### Density and effective electron mass in crystals that contain selenium

I ran PBE calculations in VASP for 15 crystals that contain selenium, and the table collects the resulting density and effective electron mass.

```json
[
  {"crystal": "Mg5Zn3SeS7", "structure": "P3m1", "density (g/cm³)": 2.877, "electron mass (mₑ)": 0.239},
  {"crystal": "SiSe2", "structure": "P6_222", "density (g/cm³)": 3.152, "electron mass (mₑ)": 0.163},
  {"crystal": "Mg2Zn3SeS4", "structure": "R3m", "density (g/cm³)": 3.413, "electron mass (mₑ)": 0.185},
  {"crystal": "Cs2Rb2Se3S3", "structure": "Cm", "density (g/cm³)": 3.511, "electron mass (mₑ)": 0.665},
  {"crystal": "Ba3Se2S", "structure": "P-6m2", "density (g/cm³)": 4.617, "electron mass (mₑ)": 0.617},
  {"crystal": "Al2Cu2TeSe3", "structure": "C2", "density (g/cm³)": 4.786, "electron mass (mₑ)": 0.109},
  {"crystal": "AlGaIn6Se8", "structure": "Amm2", "density (g/cm³)": 5.009, "electron mass (mₑ)": 0.465},
  {"crystal": "HfSnTe2Se2", "structure": "C2", "density (g/cm³)": 5.120, "electron mass (mₑ)": 0.592},
  {"crystal": "Sc2GeTe3Se", "structure": "Imm2", "density (g/cm³)": 5.280, "electron mass (mₑ)": 0.461},
  {"crystal": "ZnSeO4", "structure": "P2/c", "density (g/cm³)": 5.443, "electron mass (mₑ)": 0.219},
  {"crystal": "Na2Bi2SeO3", "structure": "Imm2", "density (g/cm³)": 5.695, "electron mass (mₑ)": 0.613},
  {"crystal": "MgSn2Pb2Te2Se3", "structure": "Cm", "density (g/cm³)": 6.510, "electron mass (mₑ)": 0.239},
  {"crystal": "GaInTl2Se4", "structure": "I-42m", "density (g/cm³)": 6.563, "electron mass (mₑ)": 0.390},
  {"crystal": "InTlSe2", "structure": "I4/mcm", "density (g/cm³)": 6.640, "electron mass (mₑ)": 0.397},
  {"crystal": "BaPb3Se4", "structure": "Pm-3m", "density (g/cm³)": 7.003, "electron mass (mₑ)": 0.142}
]
```

Knowing the density of a crystal in this table does not help much in guessing its effective electron mass.